Volume per atom and Young's modulus in a set of crystals of space group P4/mmm that contain sulfur

We consider 17 crystals of space group P4/mmm that contain sulfur. Their volume per atom and Young's modulus were calculated with UPET at the PET-OMat-S level and are listed below.

| crystal | volume per atom (Å³) | Young's modulus (GPa) |
|---|---|---|
| NaVSO2 | 13.72 | 184.7 |
| LaFeSO2 | 15.31 | 141.0 |
| GaCuS2 | 15.99 | 106.0 |
| MgHgS2 | 20.01 | 82.4 |
| KGdRu2S6 | 20.13 | 64.6 |
| KGdIr2S6 | 20.37 | 80.3 |
| ZnHgSeS | 20.76 | 71.1 |
| Al2TeS | 21.81 | 68.9 |
| MgPbS2 | 23.16 | 86.4 |
| MgPbSeS | 24.60 | 79.7 |
| Mg3SnTe2S2 | 24.63 | 68.2 |
| BaTi2Sb2S | 24.76 | 71.2 |
| Cd3SnTe2S2 | 26.19 | 57.3 |
| HgSnTeS | 27.68 | 49.1 |
| Sn3PbSe3S | 27.72 | 58.8 |
| Sn2Pb2TeSe2S | 29.72 | 56.4 |
| Ba2SeS | 35.55 | 55.7 |

On the whole, the crystals with the higher Young's modulus are those with the smaller volume per atom. Not every pair follows this pattern. For MgPbSeS the Young's modulus is 79.7 GPa and for KGdRu2S6 it is 64.6 GPa, so MgPbSeS has the higher Young's modulus, yet the volume per atom of MgPbSeS, 24.60 Å³, is larger than the 20.13 Å³ of KGdRu2S6. Some of these crystals exist only on paper, and calculations of this kind do not show whether all of them can be made.